Below are the work function and mean nearest-neighbour distance of 11 sheets that contain sulfur, all calculated with r2SCAN in VASP.

```
crystal	work function (eV)	mean nearest-neighbour distance (Å)
Re2MoS6	4.2	2.389
ZrNbTe2S2	4.9	2.615
Zr4Te3SeS4	5.2	2.661
HfVTe2S2	5.4	2.565
Ti2Se3S	5.5	2.457
HfSn3Te4S4	5.5	2.695
Ta2CS2	5.6	2.334
Nb2CS2	5.8	2.339
ZrHf2PbTe4S4	5.8	2.665
ZrReS4	6.0	2.426
TiWSe2S2	6.0	2.448
```

I can't see any clear relation between the work function and the mean nearest-neighbour distance in this table.